Crystals of two elements: volume per atom and density

The following table collects volume per atom and density for 18 crystals of two elements. These are calculated values, obtained with PBEint using GPAW. The mean atomic mass in the table is not a result of the calculations. It follows directly from the formula.

| crystal | mean atomic mass (u) | volume per atom (Å³) | density (g/cm³) |
|---|---|---|---|
| HfTe2 (CdI2 type) | 144.6 | 29.45 | 8.2 |
| GaAs (wurtzite) | 72.3 | 23.29 | 5.2 |
| GaP (wurtzite) | 50.3 | 20.82 | 4.0 |
| MnS (wurtzite) | 43.5 | 21.93 | 3.3 |
| GaN (wurtzite) | 41.9 | 11.93 | 5.8 |
| ZnS (wurtzite) | 48.7 | 19.58 | 4.1 |
| AlNi (CsCl type) | 42.8 | 11.96 | 6.0 |
| CuO (NiAs type) | 39.8 | 9.45 | 7.0 |
| TiSe2 (CdI2 type) | 68.6 | 21.39 | 5.3 |
| SiC (wurtzite) | 20.0 | 10.47 | 3.2 |
| SnSe2 (CdI2 type) | 92.2 | 28.59 | 5.4 |
| SnSb (rock salt) | 120.2 | 28.20 | 7.1 |
| HfS2 (CdI2 type) | 80.9 | 23.16 | 5.8 |
| SnO2 (P4_2/mnm) | 50.2 | 12.24 | 6.8 |
| PtSe2 (CdI2 type) | 117.7 | 20.15 | 9.7 |
| AlN (wurtzite) | 20.5 | 10.60 | 3.2 |
| LiF (rock salt) | 13.0 | 8.17 | 2.6 |
| MoSe2 (P6_3/mmc) | 84.6 | 21.36 | 6.6 |

If we compare the mean atomic mass with the volume per atom, we see a general tendency for a higher mean atomic mass to come with a larger volume per atom. PtSe2 and GaAs are one example that goes against this tendency. PtSe2 has the higher mean atomic mass (117.7 u against 72.3 u), but its volume per atom is smaller: 20.15 Å³ against 23.29 Å³.

The tendency does not hold for GaP and MnS either. Of the two, GaP has the higher mean atomic mass, 50.3 u against 43.5 u for MnS, while its volume per atom, 20.82 Å³, is smaller than the 21.93 Å³ found for MnS. Although GaP and SnO2 differ little in mean atomic mass (50.3 u against 50.2 u), their volumes per atom are clearly apart: 20.82 Å³ against 12.24 Å³.